For 10 point defects in crystals that contain tungsten, I computed the defect formation energy and outward shift of the neighbours with VASP 6.6.1 at the PBEsol level, and the results are collected in the following table.

| crystal | crystal structure | defect | defect formation energy (eV) | mean outward shift of neighbours (Å) |
|---|---|---|---|---|
| CsW3O9 | P6/mmm | O vacancy (4-fold site), cell of 25 atoms | 5.3 | 0.46 |
| TaW2C3 | P-6m2 | W vacancy, cell of 23 atoms | 6.4 | 0.11 |
| ZrAl6W | C2/m | Zr-on-Al antisite (next to 8 Al, 2 W and 2 Zr), +1% biaxial strain in the (001) plane, cell of 24 atoms | 0.1 | 0.05 |
| Al5NiW2 | P4/mmm | W vacancy (next to 12 Al), cell of 31 atoms | 0.2 | 0.05 |
| Ba2CoWO6 | Fm-3m | Ba vacancy, cell of 29 atoms | 6.6 | 0.04 |
| Ba2MgWO6 | Fm-3m | O vacancy, cell of 29 atoms | 6.2 | 0.03 |
| Rb2WCl6 | Fm-3m | Rb vacancy, cell of 35 atoms | 2.7 | 0.01 |
| NbWMoSi6 | Fmm2 | Si vacancy (next to 1 Mo, 3 Nb, 5 Si and 1 W), cell of 26 atoms | 3.3 | 0.01 |
| Ti2Al12WMo | I4/mmm | W-on-Al antisite (next to 8 Al, 2 Mo and 2 W), cell of 32 atoms | 1.4 | -0.01 |
| WMo | CsCl type | Mo vacancy, cell of 31 atoms | 3.4 | -0.02 |

Sorting the crystals by defect formation energy does not bring their outward shifts of the neighbours into any recognizable pattern. The O vacancy in CsW3O9 has the largest outward shift of the neighbours in the table, at 0.46 Å, while the Mo vacancy in WMo has the smallest, at -0.02 Å. The 3 crystals that contain oxygen have a mean outward shift of the neighbours of 0.18 Å, and the others one of 0.03 Å.

The defects are neutral, and their energies refer to atoms exchanged with the pure elements.